**Table of work function and density of states near the Fermi level for films with (100) faces**

The table lists work function and density of states near the Fermi level for 8 films with (100) faces, calculated with r2SCAN in VASP 6.6.1. Geometry relaxation was done separately, with PBEsol.

<table>
<tr><th>crystal</th><th>crystal structure</th><th>film</th><th>work function (eV)</th><th>DOS within 0.2 eV of the Fermi level (states/eV per atom)</th></tr>
<tr><td>TiVSi2(100)</td><td>Immm</td><td>3.4 Å</td><td>3.63</td><td>0.864</td></tr>
<tr><td>TiW(100)</td><td>Cmmm</td><td>7.8 Å</td><td>3.79</td><td>1.207</td></tr>
<tr><td>Hf3Ge2(100)</td><td>P4/mbm</td><td>7.1 Å</td><td>3.94</td><td>0.977</td></tr>
<tr><td>NbWSi4(100)</td><td>C2/m</td><td>12.0 Å</td><td>4.34</td><td>0.457</td></tr>
<tr><td>Ni2SiGe(100)</td><td>P2_1</td><td>4.6 Å</td><td>4.67</td><td>0.383</td></tr>
<tr><td>CoSbS(100)</td><td>Pmn2_1</td><td>9.0 Å</td><td>4.90</td><td>0.549</td></tr>
<tr><td>RuP(100)</td><td>–</td><td>8 Å, P at the surface</td><td>4.96</td><td>0.743</td></tr>
<tr><td>VO2(100)</td><td>–</td><td>11 Å, O at the surface</td><td>6.00</td><td>0.333</td></tr>
</table>

The work function is largest for VO2(100) at 6.00 eV and smallest for TiVSi2(100) at 3.63 eV. Where the work function is larger, the density of states near the Fermi level is usually lower. The trend breaks for RuP(100) and NbWSi4(100). Although the work function of RuP(100) is larger, at 4.96 eV against 4.34 eV, its density of states near the Fermi level of 0.743 states/eV per atom is higher than the 0.457 states/eV per atom of NbWSi4(100).